The table lists band gap and effective hole mass for 8 crystals that contain selenium, calculated with GLLB-SC in GPAW 26.7.0. The calculations use structures relaxed with PBEsol. The mean atomic mass column follows directly from each formula and was not calculated.

\begin{tabular}{lrrr}
\hline
crystal & band gap (eV) & hole mass (mₑ) & mean atomic mass (u) \\
\hline
MgBeSe2 (P3m1) & 4.603 & 0.6 & 47.81 \\
Mg5Te4Se (I-4) & 4.490 & 0.6 & 71.09 \\
Be3CdSe3S (R3m) & 4.186 & 0.5 & 51.05 \\
BaSe (rock salt) & 3.965 & 0.5 & 108.15 \\
CdGePbSe4 (I-4) & 2.263 & 0.7 & 101.16 \\
Zn5Te4Se (I-4) & 2.074 & 0.2 & 91.63 \\
ScAgSe2 (P-3m1) & 1.496 & 0.3 & 77.69 \\
Cd5Te4Se (I-4) & 1.399 & 0.2 & 115.14 \\
\hline
\end{tabular}

Averaged over the 3 crystals that contain tellurium, the effective hole mass is 0.3 mₑ. For the rest it is 0.5 mₑ. Crystals with a larger effective hole mass mostly have a larger band gap. The trend does not hold for CdGePbSe4 and Be3CdSe3S. With 0.7 mₑ against 0.5 mₑ, the effective hole mass of CdGePbSe4 is larger, while its band gap, 2.263 eV against 4.186 eV, is smaller.